The values of Fermi velocity and density shown here for 9 crystals of space group R-3m were obtained from calculations with r2SCAN+rVV10, run in VASP. The mean atomic mass is not a result of the calculations, but follows directly from the chemical formula.

```
crystal  mean Fermi velocity (×10⁵ m/s)  density (g/cm³)  mean atomic mass (u)
Ca2P                                3.6              1.8                 37.04
ZrCl                                2.3              4.7                 63.34
MoCl                                2.8              6.3                 65.70
Mo2N                                4.1              9.5                 68.64
Ni3Pd                               3.1             10.0                 70.62
TaO2                                2.8              9.7                 70.98
Ge                                  8.0              5.3                 72.63
GaInTe2                             9.0              6.7                109.94
PtTe                                8.3             11.6                161.34
```

Among these crystals, PtTe has the highest density, 11.6 g/cm³, and Ca2P has the lowest, 1.8 g/cm³. In most pairs of crystals, the one with the higher mean atomic mass also has the higher density. A departure from this pattern is seen for Ge and Mo2N. Their mean atomic masses are 72.63 u and 68.64 u, so Ge has the higher mean atomic mass, but the densities are 5.3 g/cm³ and 9.5 g/cm³, so the density of Ge is lower. The lower density of Ge compared with Mo2N comes entirely from the space its atoms occupy. Its volume per atom is 22.870 Å³, while that of Mo2N is 11.940 Å³, and this difference is large enough to offset the heavier atoms of Ge. Likewise, GaInTe2 has the higher mean atomic mass when set against Ni3Pd, at 109.94 u versus 70.62 u, while its density, at 6.7 g/cm³, is lower than the 10.0 g/cm³ of Ni3Pd. Density equals mean atomic mass over volume per atom. The atoms of GaInTe2 are heavier than those of Ni3Pd, but they also take up more room, 27.320 Å³ compared with 11.762 Å³, and this is what makes GaInTe2 the less dense crystal.